**Films that contain oxygen: minimum direct gap, surface energy and mean nearest-neighbour distance from calculation**

The table below lists the minimum direct gap, surface energy and mean nearest-neighbour distance of 10 films that contain oxygen, all calculated with PBEsol in VASP.

| crystal | crystal structure | film | minimum direct gap (eV) | surface energy (J/m²) | mean nearest-neighbour distance (Å) |
|---|---|---|---|---|---|
| SiO2(110) | I-42d | 5.3 Å | 4.10 | 1.2 | 1.6317 |
| TiGeO4(001) | P2_1/c | 4.9 Å | 2.54 | 1.0 | 1.8003 |
| TaAlO4(001) | C2/m | 6.2 Å | 4.30 | 0.9 | 1.8667 |
| TiO2(101) | I4_1/amd | 14.0 Å | 2.81 | 0.6 | 1.8727 |
| MgZn3O4(11-20) | R3m | 6.5 Å | 1.66 | 1.1 | 1.9023 |
| HfO2(001) | P4_2/mnm | 6.4 Å | 4.28 | 1.7 | 1.9391 |
| HfTiO4(001) | P2/c | 10.1 Å | 2.19 | 1.2 | 1.9404 |
| ZnSb2O6(001) | P4_2/mnm | 18.7 Å | 0.69 | 2.1 | 1.9772 |
| Mg4ZnO5(110) | I4/m | 4.7 Å | 2.18 | 1.8 | 1.9994 |
| KAgO2(010) | P2_1/c | 3.7 Å | 1.60 | 0.1 | 2.1193 |

Moving to entries with a larger minimum direct gap, one usually finds that the mean nearest-neighbour distance is smaller. An exception is HfO2(001): its minimum direct gap (4.28 eV) is larger than that of TiGeO4(001) (2.54 eV), yet its mean nearest-neighbour distance, 1.9391 Å, is larger than that of TiGeO4(001) (1.8003 Å). Another exception concerns TaAlO4(001) and SiO2(110): TaAlO4(001) has the larger minimum direct gap of the two (4.30 eV versus 4.10 eV), yet its mean nearest-neighbour distance (1.8667 Å) is larger than that of SiO2(110) (1.6317 Å).